# Computed bulk modulus, shear modulus and band gap of crystals of three elements

I calculated bulk modulus, shear modulus and band gap for 12 crystals of three elements with PBE+D3(BJ), using the unnamed plane-wave code. The results are collected in the table below.

```
crystal          bulk modulus (GPa)  shear modulus (GPa)  band gap (eV)
TaBiBr8 (P2/m)                   15                 7.67          0.588
Cd3Br5Cl (Cm)                    19                 9.10          2.755
Ga3InTe4 (P3m1)                  26                16.88          0.221
Zr3Se4S2 (C2/m)                  37                26.52          0.200
BiSbS3 (C2/m)                    37                24.07          0.269
Hf4SeS7 (P3m1)                   38                27.73          0.715
WSnS4 (P2/m)                     41                29.76          0.000
HfTaSe4 (C2/m)                   42                32.28          0.000
NbReS4 (P-6m2)                   43                27.44          0.000
HfPt3S8 (C2/m)                   43                25.31          0.767
VPtS4 (P2/m)                     54                32.00          0.000
TaMoS4 (P-6m2)                   60                36.39          0.000
```

In most cases a higher shear modulus goes along with a smaller band gap. Hf4SeS7 and Ga3InTe4 are an exception. Hf4SeS7 has the higher shear modulus (27.73 GPa against 16.88 GPa). Yet its band gap is larger, at 0.715 eV against 0.221 eV. Likewise, HfPt3S8 does not follow the tendency when compared with TaBiBr8. With 25.31 GPa it has the higher shear modulus (against 7.67 GPa for TaBiBr8), while its band gap is larger than that of TaBiBr8, at 0.767 eV versus 0.588 eV.

Band gaps calculated with PBE+D3(BJ) are usually smaller than measured ones.